The following table contains calculated values of the Fermi velocities for 9 crystals that contain titanium. The calculations were performed in FLEUR with PBEsol. The calculations were performed on structures that had been relaxed beforehand with PBE. Unlike the other columns, the mean atomic mass derives from the chemical formula alone.

| crystal | structure | mean Fermi velocity (×10⁵ m/s) | mean atomic mass (u) |
|---|---|---|---|
| TiGe | NiAs type | 3.08 | 60.2 |
| HfTi3 | P4/mmm | 2.75 | 80.5 |
| TiMoCN | R3m | 5.21 | 42.5 |
| TiMoN2 | R-3m | 5.37 | 43.0 |
| Ti2Pd | I4/mmm | 4.08 | 67.4 |
| TiTaAlCo | Pmmm | 3.40 | 78.7 |
| TiTa | Cmmm | 3.48 | 114.4 |
| TiAl3 | I4/mmm | 4.56 | 32.2 |
| TiTaSiC | R3m | 4.35 | 67.2 |

As a rule, though not without exceptions, the crystals with the higher mean atomic mass are those with the lower Fermi velocity. One exception is TiMoN2, compared with TiAl3. Although the mean atomic mass of TiMoN2 is higher (43.0 u against 32.2 u), its Fermi velocity (5.37 ×10⁵ m/s) is higher than that of TiAl3 (4.56 ×10⁵ m/s). The highest Fermi velocity in the table belongs to TiMoN2 (5.37 ×10⁵ m/s). The lowest belongs to HfTi3 (2.75 ×10⁵ m/s). The calculations say nothing about whether these crystals can be made, and some of them have so far existed only on paper.